For 12 films with (001) faces, the surface energy and mean nearest-neighbour distance were calculated with MEAM, using LAMMPS. The results are given in the following table.

| crystal | crystal structure | film | surface energy (J/m²) | mean nearest-neighbour distance (Å) |
|---|---|---|---|---|
| Mo(001) | bcc | 6.3 Å | 2.95 | 2.724 |
| Ir(001) | fcc | 21.1 Å | 2.91 | 2.715 |
| Rh(001) | fcc | 23.0 Å | 2.91 | 2.687 |
| Pt2Mo(001) | Immm | 16.5 Å | 2.65 | 2.711 |
| ZrAg(001) | P4/nmm | 19.6 Å | 2.54 | 2.919 |
| NbC(001) | rock salt | 13.4 Å | 2.46 | 2.234 |
| Pt(001) | fcc | 4.0 Å | 2.25 | 2.704 |
| Fe3Ni2(001) | Immm | 20.0 Å | 2.19 | 2.476 |
| NiCu2(001) | I4/mmm | 21.1 Å | 1.39 | 2.515 |
| Cu4Pt(001) | Immm | 13.0 Å | 1.37 | 2.527 |
| Al6Co(001) | C2/m | 19.0 Å | 0.95 | 2.623 |
| Li(001) | fcc | 10.8 Å | 0.41 | 3.072 |

No clear connection between the mean nearest-neighbour distance and the surface energy is apparent in these data. Of all entries, Mo(001) has the highest surface energy (2.95 J/m²) and Li(001) the lowest (0.41 J/m²).